**Calculated density and volume per atom for crystals that contain ruthenium**

The table below gives the density and volume per atom for 14 crystals that contain ruthenium. All numbers come from revPBE calculations run in VASP 6.6.1.

```
crystal,structure,density (g/cm³),volume per atom (Å³)
TiNbAl4CuRu,P-4m2,5.5,15.5
NbRu,P4/mmm,9.9,16.2
TiNbAl4Ru2,P-4m2,6.1,15.3
RuSi2,fluorite,5.6,15.4
TiRuP,P-62m,7.1,14.0
GaAuRu2,P4/mmm,12.8,15.1
Al2CoRu,I4/mmm,6.9,12.8
CaLaRu2O6,Fm-3m,6.3,12.6
RuGe,CsCl type,10.2,14.2
ZrRuP,P-62m,8.0,15.5
AlRu,CsCl type,7.8,13.7
Ta2RuN3,P-6,12.0,11.6
TiNbAl4CuRu,Pmm2,5.5,15.5
AgRu,WC type,10.8,16.1
```

Knowing the density of a crystal in this table does not help much to guess its volume per atom. Density is the mean atomic mass divided by the volume per atom. With the mass in u and the volume in Å³, we multiply by 1.6605 to get g/cm³. NbRu has a volume per atom of 16.2 Å³. This is the largest volume per atom in the table. Ta2RuN3 has the smallest volume per atom, at 11.6 Å³. Densities from revPBE are usually slightly too low. This is because its volumes are slightly larger than measured.